None of the values in this table are measured. The minimum direct gap, density and formation energy of these 10 crystals that contain yttrium come from PBE calculations carried out in VASP 6.6.1.

| crystal | structure | minimum direct gap (eV) | density (g/cm³) | formation energy (eV/atom) |
|---|---|---|---|---|
| LuY3O6 | R3 | 4.485 | 6.176 | -3.59 |
| La5YO9 | P3m1 | 3.884 | 6.362 | -3.45 |
| YSc2AlO6 | R32 | 3.429 | 4.100 | -3.20 |
| CaYScO4 | I4mm | 3.585 | 4.142 | -3.20 |
| KYTaAlO6 | P4mm | 2.374 | 5.968 | -2.90 |
| YGaO3 | I4/mcm | 3.584 | 6.084 | -2.59 |
| Y2BiSbO7 | Imma | 2.792 | 6.629 | -2.39 |
| NaYSe2 | R-3m | 2.780 | 4.302 | -1.72 |
| Y2Sc4AlN7 | Imm2 | 0.473 | 4.715 | -1.63 |
| YGaAs2 | P3m1 | 0.393 | 4.396 | -0.55 |

The minimum direct gap runs from 0.393 eV for YGaAs2 up to 4.485 eV for LuY3O6. As a rule, the crystals with a larger minimum direct gap have a lower formation energy, though the rule is not strict. A counterexample is Y2BiSbO7, which has a larger minimum direct gap than KYTaAlO6 (2.792 eV against 2.374 eV) and still a formation energy that is higher (-2.39 eV/atom against -2.90 eV/atom).